Listed here are 9 single layers that contain selenium together with their ionisation energy, mean nearest-neighbour distance and electron affinity, which were obtained from PBE calculations in the unnamed plane-wave code.

```
crystal     ionisation energy (eV)  mean nearest-neighbour distance (Å)  electron affinity (eV)
Sc4Te5Se                     5.221                               2.8118                   4.830
TiW2Se5S                     5.559                               2.4980                   5.085
HfSn2SeS5                    6.167                               2.5813                   5.589
ZrSe2                        5.623                               2.7045                   5.120
ScSbTe2Se                    5.221                               2.7822                   4.240
SbAsTe2Se                    4.620                               2.8479                   4.311
Zr2PtSe3S3                   5.619                               2.5261                   4.879
PtSe2                        5.729                               2.5286                   4.325
ScInTe2Se                    5.176                               2.7349                   5.112
```

At the upper end of the range of mean nearest-neighbour distance lies SbAsTe2Se with 2.8479 Å, and at the lower end TiW2Se5S with 2.4980 Å. Crystals with a higher ionisation energy tend to have a smaller mean nearest-neighbour distance. This does not hold for HfSn2SeS5 compared with TiW2Se5S. With a higher ionisation energy, 6.167 eV versus 5.559 eV, HfSn2SeS5 nonetheless has a larger mean nearest-neighbour distance, 2.5813 Å versus 2.4980 Å.